For 7 crystals that contain phosphorus, the effective electron mass and minimum direct gap were computed with Quantum ESPRESSO 7.5 using r2SCAN. The values are collected in the table below. Geometries were taken from an earlier relaxation with PBE. The mean atomic mass is not a calculated result. It follows directly from the chemical formula.

```
crystal,structure,mean atomic mass (u),electron mass (mₑ),minimum direct gap (eV)
BaLi2MgP2O8,P-3,26,0.5,6.383
B2PN,P3m1,17,0.4,0.936
ScAl2BP4,P3m1,29,0.2,0.993
SrLi2MgP2O8,P-3,23,0.5,6.356
BaCd2P2,P-3m1,85,0.2,1.023
B5P3N2,Imm2,17,0.3,0.934
PH4F,P6_3mc,9,0.6,6.249
```

Averaged over the 3 crystals that contain boron, the effective electron mass is 0.3 mₑ, whereas the others average 0.5 mₑ. Broadly speaking, mean atomic mass and effective electron mass move in opposite directions: the crystals whose mean atomic mass is higher mostly show a smaller effective electron mass. Counter to this trend, the mean atomic mass of BaLi2MgP2O8 (26 u) is higher than that of B5P3N2 (17 u), and yet the effective electron mass of BaLi2MgP2O8 (0.5 mₑ) is larger than that of B5P3N2 (0.3 mₑ).